### Data set: ionisation energy and in-plane Young's modulus of single layers

The data set covers 11 single layers. Their ionisation energy and in-plane Young's modulus are computed values, from PBE+D4 calculations run in CP2K 2026.2.

```
crystal    ionisation energy (eV)  in-plane Young's modulus (N/m)
AlHO2                         5.7                             178
AlHSO                         5.5                             152
BP                            5.3                             140
AlN                           5.3                             115
AlBP2                         5.4                              85
Al2SeS                        6.0                              79
GaInSeS                       5.9                              61
BiSbTe2Se                     5.2                              58
InS                           6.6                              55
InSe                          6.0                              50
InTe                          5.1                              44
```

Sorting by ionisation energy does not bring the values of in-plane Young's modulus into any recognisable order. The values of ionisation energy span from 5.1 eV (InTe) up to 6.6 eV (InS).